# Elastic constant C13, elastic constant C12 and minimum optical phonon frequency for crystals that contain tin

This table lists elastic constant C13, elastic constant C12 and minimum optical phonon frequency for 19 crystals that contain tin. All values were calculated with PET-MAD-S 1.6 in UPET.

```
crystal     structure  C13 (GPa)  C12 (GPa)  min. optical phonon at Γ (cm⁻¹)
SnPF            P-6m2      55.24      108.1                           −120.1
CdSnSeS        P4/mmm      29.34       57.7                            −66.2
Ge4SnPb3         P3m1      26.20       34.9                             16.5
KSnBi          P6_3mc      11.37       13.3                             29.1
ZnSnBi2           R3m      19.94       27.5                             29.8
SiSn2Pb          P3m1      26.58       34.0                             31.4
Ge3SnSe8          P-4      20.99        2.8                             41.9
Cd3Pt2Sn          R3m      82.26       84.5                             42.0
BeSn2PbAs4        I-4      41.55       42.1                             43.9
BaSn2Sb2        P-3m1      18.99       46.1                             46.3
MgSnTeSe         P3m1      16.34       47.3                             51.1
BaSnNCl           R3m      12.50       67.2                             55.6
Mo4Ge3Sn          R3m      90.19      144.9                             73.9
NaSiSn         P4/nmm      23.09       43.6                             79.4
InAuPdSn         P3m1      56.93       96.4                             79.5
MgSnTeC           R3m      18.40       27.9                             95.3
ZnIrRuSn         P4mm     134.47      140.0                            101.8
Si2GeSnC2        P3m1      65.67       68.1                            103.2
Si2GeSnC2       I-4m2      93.99       58.5                            138.9
```

Where the elastic constant C13 is higher, the elastic constant C12 is usually higher too. SiSn2Pb and BaSnNCl run against this tendency. The elastic constant C13 of SiSn2Pb is higher, at 26.58 GPa against 12.50 GPa. Yet its elastic constant C12 is lower, at 34.0 GPa against 67.2 GPa. The elastic constant C13 ranges from 11.37 GPa for KSnBi to 134.47 GPa for ZnIrRuSn.

In the phonon table, imaginary frequencies are listed with a minus sign. Any entry of this kind means the structure is not stable in this form.